Table of band gap and effective electron mass for crystals that contain nitrogen

For 12 crystals that contain nitrogen we computed the band gap and effective electron mass at the LDA level in Quantum ESPRESSO. The results are given in the following table. The geometries come from an earlier relaxation with r2SCAN. The mean atomic mass is not a calculated result. It follows directly from the formula.

```
crystal,structure,band gap (eV),electron mass (mₑ),mean atomic mass (u)
YScIn2N4,P4mm,0.521,0.3,52
ScIn3N4,P3m1,0.548,0.1,56
YScGaN3,P3m1,0.702,0.4,41
AlGa4In3N8,Pm,0.769,0.1,48
InAlN2,R3m,0.834,0.1,42
ScInN2,R3m,1.214,0.2,47
Sc5Al3N8,P3m1,1.298,0.6,26
CuSeCN,P6_3mc,1.658,0.4,42
NaNO2,Imm2,2.288,2.6,17
Ca2H3NO6,P-62m,2.781,1.8,16
Sr2H3NO6,P-62m,2.785,2.3,24
NaCNO,R3m,4.228,0.6,16
```

Broadly speaking, the crystals whose mean atomic mass is higher are the ones whose effective electron mass is smaller. One exception is YScIn2N4 compared with InAlN2: YScIn2N4 has the higher mean atomic mass of the two (52 u against 42 u), yet its effective electron mass is larger (0.3 mₑ against 0.1 mₑ). On average, the effective electron mass is 1.8 mₑ for the 4 crystals that contain oxygen and 0.3 mₑ for all others.